**Crystals of space group P-43m: calculated Poisson's ratio, band gap and lattice parameter a**

Using VASP 6.6.1 with AM05, I calculated the Poisson's ratio, band gap and lattice parameter a of 9 crystals of space group P-43m, as listed below.

```
crystal,Poisson's ratio,band gap (eV),a (Å)
B4Sb3As,0.172,0.761,5.1207
B4SbAs3,0.158,0.939,4.8938
Zn3CdTe4,0.300,1.041,6.1971
Si7Ge,0.224,0.306,5.4665
In4Sb3P,0.281,0.000,6.3774
Be4Se3O,0.220,1.514,4.8183
Be4SO3,0.220,2.461,4.0973
Be4Te3O,0.243,0.000,5.1817
CdHg3Te4,0.334,0.000,6.5401
```

Of all the crystals in the table, CdHg3Te4 came out with the highest Poisson's ratio, 0.334, while B4SbAs3 came out with the lowest Poisson's ratio, 0.158. Crystals with a larger lattice parameter a mostly had a higher Poisson's ratio as well. This did not hold for B4SbAs3 compared with Be4SO3. With a larger lattice parameter a of 4.8938 Å against 4.0973 Å, B4SbAs3 still had a lower Poisson's ratio, 0.158 against 0.220. For the 3 crystals that contain tellurium, the Poisson's ratio averaged 0.292, compared with 0.212 for the remaining ones.